# Electron affinity, ionisation energy and band gap of films that contain phosphorus

The table lists the electron affinity, ionisation energy and band gap of 7 films that contain phosphorus, calculated with HSE06+D3(BJ) in VASP. The geometries come from an earlier relaxation with r2SCAN.

| crystal | crystal structure | film | electron affinity (eV) | ionisation energy (eV) | band gap (eV) |
|---|---|---|---|---|---|
| In2SbP(11-20) | P3m1 | 6.7 Å | 4.1 | 5.4 | 1.301 |
| Al2GaIn2P5(11-20) | R3m | 8.0 Å | 3.8 | 5.9 | 2.104 |
| Ga3In2As4P(11-20) | R3m | 8.2 Å | 3.6 | 5.4 | 1.770 |
| CuP2(001) | P2_1/c | 13.7 Å | 5.2 | 5.6 | 0.420 |
| In3P2N(11-20) | P3m1 | 5.9 Å | 4.2 | 5.6 | 1.348 |
| Cd2PCl(11-20) | R3m | 10.8 Å | 3.7 | 5.3 | 1.648 |
| In3AsPN(010) | Cm | 8.1 Å | 4.0 | 5.6 | 1.568 |

Among these crystals, the electron affinity is largest for CuP2(001) and smallest for Ga3In2As4P(11-20), at 5.2 eV and 3.6 eV respectively. There is a tendency for the electron affinity to be smaller where the band gap is larger. One counterexample is Al2GaIn2P5(11-20), whose band gap of 2.104 eV is larger than that of Ga3In2As4P(11-20) (1.770 eV), although its electron affinity, 3.8 eV, is larger than the 3.6 eV of Ga3In2As4P(11-20).